# Crystals that contain carbon: effective hole mass and density

Listed below are 7 crystals that contain carbon together with their effective hole mass and density, each obtained from an r2SCAN+rVV10 calculation in VASP 6.6.1.

| crystal | hole mass (mₑ) | density (g/cm³) |
|---|---|---|
| Si11C (C2) | 0.25 | 2.466 |
| GeSiC2 (P-4m2) | 0.40 | 4.686 |
| Si7GeC8 (P3m1) | 0.60 | 3.614 |
| TiSiC2 (P-4m2) | 1.22 | 3.548 |
| H2C4SN (P2_1/c) | 2.33 | 1.774 |
| CaC2 (P-1) | 2.68 | 2.244 |
| H4CN2O (P-42_1m) | 4.62 | 1.462 |

The highest density in the table belongs to GeSiC2 (4.686 g/cm³). The lowest density belongs to H4CN2O (1.462 g/cm³). As a rule, though not without exceptions, the crystals with a larger effective hole mass are those with a lower density.

Si7GeC8 and Si11C illustrate an exception: the effective hole mass of Si7GeC8 (0.60 mₑ) is larger than that of Si11C (0.25 mₑ), but the density of Si7GeC8 (3.614 g/cm³) is higher than that of Si11C (2.466 g/cm³). Splitting the table, the 4 entries that contain silicon average 3.579 g/cm³ in density, compared with 1.827 g/cm³ for the others.